# Summary of ionisation energy, electron affinity and minimum direct gap in films with (11-20) faces that contain sulfur

The table lists the ionisation energy, electron affinity and minimum direct gap of 10 films with (11-20) faces that contain sulfur, calculated with LDA in CP2K. Before these calculations, the crystal structures were relaxed with r2SCAN.

| crystal | crystal structure | film | ionisation energy (eV) | electron affinity (eV) | minimum direct gap (eV) |
|---|---|---|---|---|---|
| Mg3Se2S(11-20) | P3m1 | 8.3 Å | 6.4 | 3.676 | 2.7 |
| MgCdS2(11-20) | R3m | 4.1 Å | 6.6 | 3.866 | 2.7 |
| ZnS(11-20) | R3m | 7.6 Å | 6.2 | 3.693 | 2.5 |
| ScTlS2(11-20) | P6_3/mmc | 3.7 Å | 6.0 | 3.542 | 2.4 |
| Cd2SeS(11-20) | P3m1 | 4.2 Å | 6.2 | 3.944 | 2.3 |
| La2SO2(11-20) | P-3m1 | 6.0 Å | 4.1 | 2.032 | 2.2 |
| Zn2Cd2HgS5(11-20) | R3m | 4.0 Å | 6.1 | 3.977 | 2.1 |
| Ga4CdAs4S(11-20) | R3m | 8.0 Å | 5.2 | 3.977 | 1.3 |
| CdPb4Te4S(11-20) | R3m | 4.4 Å | 5.1 | 4.018 | 1.1 |
| Sn2Pb3Se4S(11-20) | R3m | 8.5 Å | 4.7 | 3.822 | 1.0 |

On the whole, entries whose ionisation energy is higher also show a larger minimum direct gap. Compare Ga4CdAs4S(11-20) and La2SO2(11-20): Ga4CdAs4S(11-20) has the higher ionisation energy, 5.2 eV against 4.1 eV, yet its minimum direct gap of 1.3 eV is smaller than the 2.2 eV found for La2SO2(11-20). In this set, the ionisation energy is highest for MgCdS2(11-20) (6.6 eV) and lowest for La2SO2(11-20) (4.1 eV).